**Computed maximum shift of a host atom and defect formation energy of selected carbon vacancies**

We calculated the maximum shift of a host atom and defect formation energy of 9 carbon vacancies with r2SCAN, using VASP. The results are summarized in the table.

| crystal | crystal structure | defect | max. shift of a host atom (Å) | defect formation energy (eV) |
|---|---|---|---|---|
| TaWC2 | Pmm2 | C vacancy (next to 4 Ta and 2 W), cell of 31 atoms | 0.043 | 1.267 |
| Hf2SnC | P6_3/mmc | C vacancy, cell of 31 atoms | 0.060 | 3.711 |
| Zr2RuC | P6_3/mmc | C vacancy, cell of 31 atoms | 0.072 | 2.103 |
| HfSi4C5 | I-4 | C vacancy (next to 4 Si), cell of 39 atoms | 0.178 | 4.187 |
| MoSi3C4 | P3m1 | C vacancy (site 1 of 4), cell of 31 atoms | 0.194 | 0.859 |
| Ge3C | P-6m2 | C vacancy, cell of 31 atoms | 0.318 | 2.402 |
| Si7C | P-4m2 | C vacancy, cell of 31 atoms | 0.335 | 0.985 |
| Ba2Li2CS | P-6m2 | C vacancy, cell of 23 atoms | 0.586 | 0.183 |
| Si3C | P3m1 | C vacancy (site 2 of 2), cell of 31 atoms | 1.386 | 0.665 |

As a rule, the defect formation energy is lower where the maximum shift of a host atom is larger, though the trend is not strict. For the C vacancy in HfSi4C5 and the C vacancy in TaWC2, the relation is reversed. The maximum shift of a host atom of the C vacancy in HfSi4C5 is larger (0.178 Å against 0.043 Å), but its defect formation energy is higher (4.187 eV against 1.267 eV). At 1.386 Å, the maximum shift of a host atom of the C vacancy in Si3C is the largest in the set. At the other end is the C vacancy in TaWC2, with 0.043 Å. The energies refer to neutral defects, formed by exchanging atoms with the pure elements.